## Computed density, density of states near the Fermi level and volume per atom for crystals of space group C2/m

The table covers 8 crystals of space group C2/m. Their density, density of states near the Fermi level and volume per atom were obtained from calculations with PBE+D3(BJ) in VASP 6.6.1. The mean atomic mass follows directly from the composition and is not a calculated quantity.

```
crystal	density (g/cm³)	DOS within 0.2 eV of the Fermi level (states/eV per atom)	volume per atom (Å³)	mean atomic mass (u)
InAg	9.023	0.3	20.49	111.34
InSbTe3	6.678	0.3	30.80	123.88
GaSbTe2Se	6.422	0.3	27.18	105.13
TaSnSe2S2	6.297	0.3	22.93	86.95
NbPtS4	6.122	0.6	18.82	69.37
Sc2Bi2As3Br3	5.931	0.2	27.22	97.23
Nb2PdS6	4.847	0.2	18.45	53.84
LiO8	2.387	0.4	10.43	14.99
```

Of all entries, the volume per atom is largest for InSbTe3, at 30.80 Å³, and smallest for LiO8, at 10.43 Å³. Crystals with a higher mean atomic mass tend to have a larger volume per atom as well. InAg has a higher mean atomic mass than Sc2Bi2As3Br3, 111.34 u against 97.23 u, but a smaller volume per atom, 20.49 Å³ against 27.22 Å³. This runs against the trend.